Using SevenNet at the SevenNet-l3i5 level, we calculated the defect formation energy and maximum shift of a host atom of 11 point defects in crystals that contain platinum. The results are tabulated below.

| crystal | crystal structure | defect | defect formation energy (eV) | max. shift of a host atom (Å) |
|---|---|---|---|---|
| Ca2PtO4 | Pbam | O vacancy (next to 4 Ca and 1 Pt), cell of 27 atoms | 3.31 | 0.22 |
| Fe2PdPt | I4/mmm | Pt vacancy, cell of 31 atoms | 2.47 | 0.21 |
| Li2PtOsO6 | R-3 | Pt vacancy, cell of 39 atoms | 0.44 | 1.19 |
| ZnPt3O6 | Cmmm | H interstitial, cell of 31 atoms | 0.83 | 0.10 |
| Pt6SiGe2 | P-62m | Pt-on-Ge antisite, cell of 27 atoms | 0.94 | 0.39 |
| Ni5Pt3Si8 | Cm | Si-on-Ni antisite (site 2 of 4), cell of 32 atoms | 1.88 | 0.27 |
| PtRh | R-3m | H interstitial, cell of 33 atoms | 0.39 | 0.14 |
| Rb2PtI6 | Fm-3m | I interstitial, cell of 37 atoms | 0.69 | 0.05 |
| InPt5As | P4/mmm | Pt-on-As antisite, cell of 28 atoms | 1.70 | 0.08 |
| Pt | I4/mmm | Pt vacancy, −1% biaxial strain in the (001) plane, cell of 26 atoms | 0.65 | 0.05 |
| Ni5Pt2IrSi8 | Pm | Pt vacancy (next to 1 Ir, 2 Ni, 1 Pt and 6 Si), cell of 31 atoms | 1.89 | 0.17 |

The mean maximum shift of a host atom is 0.50 Å among the 3 crystals that contain oxygen and 0.17 Å among the rest. There is no obvious connection between the maximum shift of a host atom and the defect formation energy of these crystals. The defects are neutral, and their energies are for atoms exchanged with the pure elements.